Table of bulk modulus, elastic constant C13 and mean nearest-neighbour distance for crystals of space group P3m1

Calculations with PBE in the unnamed plane-wave code yield the bulk modulus, elastic constant C13 and mean nearest-neighbour distance of the 21 crystals of space group P3m1 in the table.

```json
[
  {"crystal": "LiInTeSe", "bulk modulus (GPa)": 34.48, "C13 (GPa)": 15.7, "mean nearest-neighbour distance (Å)": 2.88},
  {"crystal": "CdHgTeSe", "bulk modulus (GPa)": 38.23, "C13 (GPa)": 24.9, "mean nearest-neighbour distance (Å)": 2.75},
  {"crystal": "CuAuSnBi", "bulk modulus (GPa)": 72.62, "C13 (GPa)": 54.1, "mean nearest-neighbour distance (Å)": 2.74},
  {"crystal": "CdHg2Se3", "bulk modulus (GPa)": 43.22, "C13 (GPa)": 29.2, "mean nearest-neighbour distance (Å)": 2.70},
  {"crystal": "In2SbP", "bulk modulus (GPa)": 44.61, "C13 (GPa)": 23.6, "mean nearest-neighbour distance (Å)": 2.66},
  {"crystal": "Mg3ZnHg2Se6", "bulk modulus (GPa)": 45.11, "C13 (GPa)": 30.9, "mean nearest-neighbour distance (Å)": 2.59},
  {"crystal": "CdHg2S3", "bulk modulus (GPa)": 51.27, "C13 (GPa)": 34.9, "mean nearest-neighbour distance (Å)": 2.58},
  {"crystal": "ZnCdSeS", "bulk modulus (GPa)": 52.26, "C13 (GPa)": 34.8, "mean nearest-neighbour distance (Å)": 2.48},
  {"crystal": "AlIn2P3", "bulk modulus (GPa)": 66.28, "C13 (GPa)": 35.3, "mean nearest-neighbour distance (Å)": 2.47},
  {"crystal": "Zn2Hg2SeS3", "bulk modulus (GPa)": 53.86, "C13 (GPa)": 36.8, "mean nearest-neighbour distance (Å)": 2.45},
  {"crystal": "Si2Ge2PbC", "bulk modulus (GPa)": 56.40, "C13 (GPa)": 23.8, "mean nearest-neighbour distance (Å)": 2.29},
  {"crystal": "CaTiTeO2", "bulk modulus (GPa)": 84.26, "C13 (GPa)": 61.3, "mean nearest-neighbour distance (Å)": 2.22},
  {"crystal": "Sc2GaN3", "bulk modulus (GPa)": 137.82, "C13 (GPa)": 116.2, "mean nearest-neighbour distance (Å)": 2.04},
  {"crystal": "GaInAs2N4", "bulk modulus (GPa)": 108.72, "C13 (GPa)": 63.0, "mean nearest-neighbour distance (Å)": 2.01},
  {"crystal": "MgZn3O4", "bulk modulus (GPa)": 125.03, "C13 (GPa)": 88.9, "mean nearest-neighbour distance (Å)": 2.00},
  {"crystal": "CsYWMoO8", "bulk modulus (GPa)": 19.13, "C13 (GPa)": 7.7, "mean nearest-neighbour distance (Å)": 1.95},
  {"crystal": "CsInWMoO8", "bulk modulus (GPa)": 21.98, "C13 (GPa)": 9.7, "mean nearest-neighbour distance (Å)": 1.94},
  {"crystal": "MgGeN2", "bulk modulus (GPa)": 127.21, "C13 (GPa)": 59.0, "mean nearest-neighbour distance (Å)": 1.89},
  {"crystal": "MgSiN2", "bulk modulus (GPa)": 148.38, "C13 (GPa)": 63.3, "mean nearest-neighbour distance (Å)": 1.79},
  {"crystal": "MgBe3O4", "bulk modulus (GPa)": 169.99, "C13 (GPa)": 88.0, "mean nearest-neighbour distance (Å)": 1.67},
  {"crystal": "SiC7", "bulk modulus (GPa)": 333.15, "C13 (GPa)": 68.6, "mean nearest-neighbour distance (Å)": 1.58}
]
```

In the table, the highest elastic constant C13 belongs to Sc2GaN3 (116.2 GPa) and the lowest elastic constant C13 to CsYWMoO8 (7.7 GPa). Crystals with a higher elastic constant C13 tend to have a higher bulk modulus as well. An exception is Mg3ZnHg2Se6: its elastic constant C13 is higher than that of Si2Ge2PbC (30.9 GPa against 23.8 GPa), yet its bulk modulus is lower (45.11 GPa against 56.40 GPa). The mean elastic constant C13 is 75.4 GPa for the 4 crystals that contain nitrogen and 39.3 GPa for all others.

Some of these crystals exist only on paper, and calculations of this kind cannot show whether all of them can be made.